### Data for crystals of space group Cmm2: volume per atom and maximum zone-centre phonon frequency without LO shift

The 15 crystals of space group Cmm2 below are listed with their volume per atom and maximum zone-centre phonon frequency without LO shift, computed by PET-OMat-S in UPET. Mean atomic mass: computed from the formula, independent of the calculations.

```
crystal       mean atomic mass (u)  volume per atom (Å³)  max. phonon at Γ, no LO shift (cm⁻¹)
VFe7B4                       40.42                  9.15                                   623
ZrSiGe2O8                    32.71                 10.15                                   822
HfTi2VO8                     37.76                 11.11                                   770
NbVIr2O8                     54.69                 11.25                                   771
Mn3Fe5                       55.50                 11.26                                   305
IrRuW2O8                     65.75                 11.49                                   806
Al5Cu4Ir3                    80.48                 14.01                                   385
W3Mo5                       128.91                 15.94                                   247
NbW2Mo3                     124.74                 16.29                                   247
MgCo3Ni3Sn6                  83.80                 16.46                                   258
TaAgW2                      164.12                 16.96                                   189
Mg3Zn3Cd2S8                  46.90                 22.68                                   370
Mg3Zn3Cd2Se8                 70.35                 26.35                                   309
In8Te6SeS                   112.20                 32.51                                   280
Mg3Zn3Cd2Te8                 94.67                 33.03                                   272
```

A higher mean atomic mass mostly goes with a lower maximum zone-centre phonon frequency without LO shift in these crystals. An exception is IrRuW2O8: its mean atomic mass is higher than that of VFe7B4 (65.75 u against 40.42 u), yet its maximum zone-centre phonon frequency without LO shift is higher (806 cm⁻¹ against 623 cm⁻¹). NbVIr2O8 and Mn3Fe5 have almost the same mean atomic mass (54.69 u and 55.50 u) but clearly different maximum zone-centre phonon frequency without LO shift (771 cm⁻¹ and 305 cm⁻¹). Crystals that contain oxygen (4 in the table) average 792 cm⁻¹ in maximum zone-centre phonon frequency without LO shift, against 317 cm⁻¹ for the others. Extremes of maximum zone-centre phonon frequency without LO shift: maximum 822 cm⁻¹ (ZrSiGe2O8), minimum 189 cm⁻¹ (TaAgW2).